## Crystals with the rock-salt structure: volume per atom and density

The unnamed code was used to calculate the volume per atom and density of 14 crystals with the rock-salt structure with LDA, and the results were entered in the table. Mean atomic masses were taken from the composition given by each formula and were not part of the calculated results.

```
crystal	mean atomic mass (u)	volume per atom (Å³)	density (g/cm³)
ZrB	51.0	14.09	6.01
AlCu	45.3	14.96	5.02
GaAs	72.3	18.17	6.61
CdS	72.2	19.03	6.30
MgSe	51.6	19.59	4.38
InP	72.9	19.89	6.09
BaO	76.7	20.05	6.35
InAs	94.9	21.98	7.17
SbAs	98.3	23.48	6.96
HgTe	164.1	26.26	10.38
LaP	84.9	26.54	5.32
NaI	74.9	30.70	4.05
LaTe	133.3	31.95	6.93
KBr	59.5	32.39	3.05
```

The crystals with the higher mean atomic mass generally also had the higher density. The tendency did not hold for LaP and GaAs. With a higher mean atomic mass (84.9 u against 72.3 u), LaP nevertheless had the lower density of the two (5.32 g/cm³ against 6.61 g/cm³).

The lower density of LaP compared with GaAs came from the larger volume per atom of LaP, 26.54 Å³ against 18.17 Å³. This outweighed its heavier atoms. HgTe showed the highest density in the table (10.38 g/cm³), while the lowest density, 3.05 g/cm³, was found for KBr.